Table of elastic constant C12 and mean nearest-neighbour distance for crystals of space group P4mm

The elastic constant C12 and mean nearest-neighbour distance of 12 crystals of space group P4mm were calculated with PET-OMat-S, using UPET 0.3.1, and are given in the table.

```
crystal,C12 (GPa),mean nearest-neighbour distance (Å)
TiVMnCo,123,2.507
Cd2Fe3Ni3C2,118,2.081
ScTaMnCo,110,2.640
Al3Ni3CuPt,139,2.500
Mn2Cu2SbAs,97,2.558
Cu2GeAsP,47,2.497
KNaLi2Se2,8,2.813
Fe3CoNiPd,181,2.488
Al2CoNi2Pt,135,2.487
AlCoCu2,155,2.454
MnFe3Co2Pd2,97,2.542
CrFeNiPt,41,2.550
```

- Mean nearest-neighbour distance tends to be smaller where elastic constant C12 is higher.
- ScTaMnCo and Cu2GeAsP go against this: ScTaMnCo has the higher elastic constant C12 (110 GPa against 47 GPa) but the larger mean nearest-neighbour distance (2.640 Å against 2.497 Å).
- Mean nearest-neighbour distance spans from 2.081 Å for Cd2Fe3Ni3C2 to 2.813 Å for KNaLi2Se2.